Data brief: work function, surface energy and density of states near the Fermi level of films with (110) faces

This brief covers 12 films with (110) faces. For each, it gives work function, surface energy and density of states near the Fermi level. The values come from r2SCAN calculations run in the unnamed code.

| crystal | crystal structure | film | work function (eV) | surface energy (J/m²) | DOS within 0.2 eV of the Fermi level (states/eV per atom) |
|---|---|---|---|---|---|
| Ra(110) | bcc | 10.7 Å | 2.30 | 0.3 | 0.96 |
| SrZn2Ag(110) | P4/mmm | 12.1 Å | 2.92 | 0.4 | 0.48 |
| In(110) | I4/mmm | 19.5 Å | 4.10 | 0.4 | 0.50 |
| Li(110) | bcc | 4.9 Å | 3.37 | 0.5 | 0.47 |
| LaIrP(110) | I4_1md | 5.8 Å | 3.13 | 1.1 | 0.41 |
| MgSc(110) | CsCl type | 10.1 Å | 3.81 | 1.2 | 1.39 |
| Sc2CN(110) | P4/mmm | 11.5 Å | 4.22 | 1.4 | 0.49 |
| AlNi(110) | CsCl type | 8.1 Å | 4.85 | 1.8 | 0.47 |
| InN(110) | rock salt | 11.5 Å | 4.54 | 1.8 | 0.13 |
| AlRh(110) | CsCl type | 4.2 Å | 4.84 | 2.2 | 0.54 |
| V(110) | bcc | 12.6 Å | 4.86 | 2.7 | 1.58 |
| WMoN(110) | Imma | 4.5 Å | 4.16 | 2.9 | 0.85 |

The surface energy and the work function tend to rise together. Crystals with a higher surface energy mostly have a larger work function. Not every pair fits. For WMoN(110), the surface energy is 2.9 J/m², higher than the 1.8 J/m² of AlNi(110). Its work function of 4.16 eV is smaller than the 4.85 eV of AlNi(110). One more case is LaIrP(110) against In(110). For surface energy, LaIrP(110) has 1.1 J/m² and In(110) has 0.4 J/m². For work function, LaIrP(110) has 3.13 eV and In(110) has 4.10 eV. LaIrP(110) thus combines the higher surface energy with the smaller work function. The work function spans from 2.30 eV for Ra(110) to 4.86 eV for V(110).